Listed here are 10 crystals that contain cadmium with their maximum zone-centre phonon frequency without LO shift, minimum optical phonon frequency and formation energy, calculated with LDA in CP2K 2026.2. The mean atomic mass follows directly from the formula and was not calculated.

<table>
<tr><th>crystal</th><th>max. phonon at Γ, no LO shift (cm⁻¹)</th><th>min. optical phonon at Γ (cm⁻¹)</th><th>mean atomic mass (u)</th><th>formation energy (eV/atom)</th></tr>
<tr><td>Cd3TeSe2 (P3m1)</td><td>197</td><td>27.03</td><td>104</td><td>-0.46</td></tr>
<tr><td>Cd3SnTeSe3 (P4mm)</td><td>166</td><td>30.45</td><td>103</td><td>-0.38</td></tr>
<tr><td>Cd3SeS2 (P3m1)</td><td>298</td><td>32.76</td><td>80</td><td>-0.62</td></tr>
<tr><td>Cd2AsI (P3m1)</td><td>219</td><td>27.14</td><td>107</td><td>-0.31</td></tr>
<tr><td>CdSn3O4 (Amm2)</td><td>530</td><td>71.59</td><td>67</td><td>-1.25</td></tr>
<tr><td>Al3Cd5 (F222)</td><td>237</td><td>39.39</td><td>80</td><td>0.11</td></tr>
<tr><td>CdPbSe2 (R-3m)</td><td>156</td><td>63.20</td><td>119</td><td>-0.48</td></tr>
<tr><td>Cd2AsCl (P3m1)</td><td>229</td><td>27.61</td><td>84</td><td>-0.37</td></tr>
<tr><td>CdSiAs2 (P3m1)</td><td>396</td><td>42.42</td><td>73</td><td>0.09</td></tr>
<tr><td>CdCoSb2S2 (Pm)</td><td>307</td><td>67.59</td><td>80</td><td>-0.28</td></tr>
</table>

The formation energy ranges from -1.25 eV/atom for CdSn3O4 to 0.11 eV/atom for Al3Cd5. No clear relation between the maximum zone-centre phonon frequency without LO shift and the formation energy is apparent in these data.